Calculated minimum direct gaps of crystals of space group P2_1/c

Calculations with PBE in GPAW gave the minimum direct gaps of 10 crystals of space group P2_1/c, which are listed in the table. The calculations used structures relaxed beforehand with r2SCAN. Mean atomic masses were taken from the chemical formulas, not from the calculations.

```
crystal   mean atomic mass (u)  minimum direct gap (eV)
Na3ScF6                     23                     7.20
Na3LuF6                     36                     5.80
LaYAl2O6                    38                     3.40
PbSe2O5                     56                     3.26
LuYAl2O6                    41                     2.94
K2TeCl6                     46                     2.92
Bi2O3                       93                     2.53
TaNO                        70                     2.10
AuTeI                      150                     1.02
CuP2                        42                     0.85
```

- Where the mean atomic mass was higher, the minimum direct gap was usually smaller.
- An exception appeared between Bi2O3 and CuP2. The mean atomic mass was 93 u for Bi2O3 and 42 u for CuP2, but the minimum direct gap was 2.53 eV and 0.85 eV, so the minimum direct gap of Bi2O3 was larger.
- Across the table, the minimum direct gap ranged from 0.85 eV for CuP2 to 7.20 eV for Na3ScF6.